## Net spin moment per atom, work function and density of states near the Fermi level for a set of films that contain chromium

We calculated the net spin moment per atom, work function and density of states near the Fermi level of 10 films that contain chromium with PBE in CP2K, and the table summarizes the results. We took the structures as relaxed with PBEsol and did not relax them again.

| crystal | crystal structure | film | net moment per atom (μB) | work function (eV) | DOS within 0.2 eV of the Fermi level (states/eV per atom) |
|---|---|---|---|---|---|
| TiCrSb2(11-20) | P-3m1 | 4.0 Å | 0.807 | 4.86 | 1.101 |
| Nb2CrFe(110) | P4/mmm | 8.6 Å | 0.404 | 4.35 | 0.857 |
| CrSb(11-20) | NiAs type | 5.9 Å | 1.517 | 4.28 | 0.540 |
| CrPtSb2(10-10) | P-3m1 | 10.7 Å | 0.816 | 4.61 | 0.449 |
| TiCrN2(110) | P4/mmm | 4.2 Å | 0.536 | 3.15 | 0.405 |
| CrO2(100) | – | 9 Å, O at the surface | 0.667 | 6.11 | 0.365 |
| Cr3S4(001) | C2/m | 10.4 Å | 1.146 | 4.83 | 0.357 |
| Cr3Te4(110) | C2/m | 11.2 Å | 1.429 | 4.65 | 0.335 |
| CrCdTe2(010) | R3m | 8.9 Å | 0.983 | 4.59 | 0.265 |
| TaCrO4(010) | Cmmm | 13.1 Å | 0.500 | 5.22 | 0.086 |

We see no clear trend connecting the net spin moment per atom to the work function here. The net spin moment per atom ranges from 0.404 μB for Nb2CrFe(110) to 1.517 μB for CrSb(11-20).